The band gaps below were calculated for 13 crystals that contain aluminium with r2SCAN+rVV10, using VASP. The geometries come from an earlier relaxation with rev-vdW-DF2. The column of mean atomic mass follows directly from each formula.

```
crystal     structure  mean atomic mass (u)  band gap (eV)
AlB2N3           C2/m                 15.10            3.4
AlBN2            Pmmn                 16.45            3.9
AlBN2           P-3m1                 16.45            2.5
AlBN2            Cmm2                 16.45            2.8
ScAlBN3          P3m1                 20.79            1.1
AlB5P6           Amm2                 22.24            0.0
YAlBN3           P3m1                 28.12            0.5
AlBAs2           P3m1                 46.91            0.0
AlAuS2         P4/mmm                 72.02            0.0
Al2SbI          P-6m2                 75.66            0.0
AlInBr4          C2/m                 76.90            2.3
AlSb2PTe5        P3m1                104.39            0.0
AlPt3Pb2I2       Imm2                160.05            0.0
```

Mean band gap: 2.4 eV for the 6 crystals that contain nitrogen, 0.3 eV for the rest. As band gap rises, mean atomic mass mostly falls. AlInBr4 and AlB5P6 break the pattern. The band gap of AlInBr4 is larger (2.3 eV against 0.0 eV), but its mean atomic mass is higher (76.90 u against 22.24 u).